For this sheet I ran HSE06 calculations in the unnamed plane-wave code on 10 crystals that contain niobium. The table gives the resulting density of states near the Fermi level, elastic constant C44 and longitudinal speed of sound.

```
crystal,structure,DOS within 0.2 eV of the Fermi level (states/eV per atom),C44 (GPa),longitudinal speed of sound (km/s)
NbVMo2,P4/mmm,0.574,35.90,5.972
NbWMo2,P4/mmm,0.373,97.69,5.988
TaNb2Mo3,P4/mmm,0.583,41.63,5.466
NbAl5Pt2,I4/mmm,0.360,86.42,5.318
Nb5WMo4,P4/mmm,0.552,49.77,5.709
NbAl5Co4,P4/mmm,0.272,158.03,7.628
NbMoSi4,P4/mmm,0.189,215.26,8.567
NbRuMo2,P4/mmm,0.825,95.71,6.232
NbAl5Ir2,I4/mmm,0.058,105.79,6.105
TiNbMo2,F-43m,0.917,33.99,5.706
```

The density of states near the Fermi level and the elastic constant C44 tend to move in opposite directions: where the density of states near the Fermi level is higher, the elastic constant C44 is mostly lower. Not every pair follows this. For NbRuMo2 the density of states near the Fermi level is 0.825 states/eV per atom and for NbVMo2 it is 0.574 states/eV per atom, so NbRuMo2 has the higher density of states near the Fermi level, yet the elastic constant C44 of NbRuMo2, 95.71 GPa, is higher than that of NbVMo2, 35.90 GPa. Among these crystals, the elastic constant C44 of NbMoSi4 is highest, at 215.26 GPa, while that of TiNbMo2 is lowest, at 33.99 GPa.